Using SevenNet-l3i5 calculations run in SevenNet, the formation energy, density and mean nearest-neighbour distance were determined for 11 crystals that contain lanthanum. The results are shown below. Unlike the other columns, the mean atomic mass does not come from the calculations. It is fixed by the formula of each crystal.

```
crystal	mean atomic mass (u)	formation energy (eV/atom)	density (g/cm³)	mean nearest-neighbour distance (Å)
SrLaAlO4 (I4mm)	45.4	-3.16	5.823	2.0978
LaOs3Si2 (P6/mmm)	127.6	-0.45	12.265	2.6127
Ba2LaNbS6 (C2/m)	69.9	-1.70	4.202	2.6497
LaNi2P2 (I4/mmm)	63.6	-1.02	6.838	2.4655
LaZrNO2 (I2_12_12_1)	55.2	-2.74	6.313	2.2081
LaCuO3 (cubic perovskite)	50.1	-1.98	7.160	2.0968
LaSn3 (Cu3Au type)	123.8	-0.58	7.375	3.4030
LaCeTa2S2 (P4mm)	117.5	-0.75	8.143	2.7764
LaYO3 (R32)	55.2	-3.44	5.607	2.3214
KLaRu2O6 (Imm2)	47.6	-1.66	6.301	2.1002
LaHfNO2 (I2_12_12_1)	72.7	-2.88	8.579	2.1852
```

Among all entries, the largest mean nearest-neighbour distance is found for LaSn3 and the smallest mean nearest-neighbour distance for LaCuO3, with values of 3.4030 Å and 2.0968 Å respectively. Sorting the crystals by mean nearest-neighbour distance reveals a general tendency for the mean atomic mass to be higher where the mean nearest-neighbour distance is larger.

Comparing LaNi2P2 with LaHfNO2 shows a departure from the tendency: LaNi2P2 has the larger mean nearest-neighbour distance (2.4655 Å versus 2.1852 Å) but the lower mean atomic mass (63.6 u versus 72.7 u). Although the mean nearest-neighbour distance of LaOs3Si2 (2.6127 Å) is close to that of Ba2LaNbS6 (2.6497 Å), the mean atomic mass is 127.6 u for the one and 69.9 u for the other.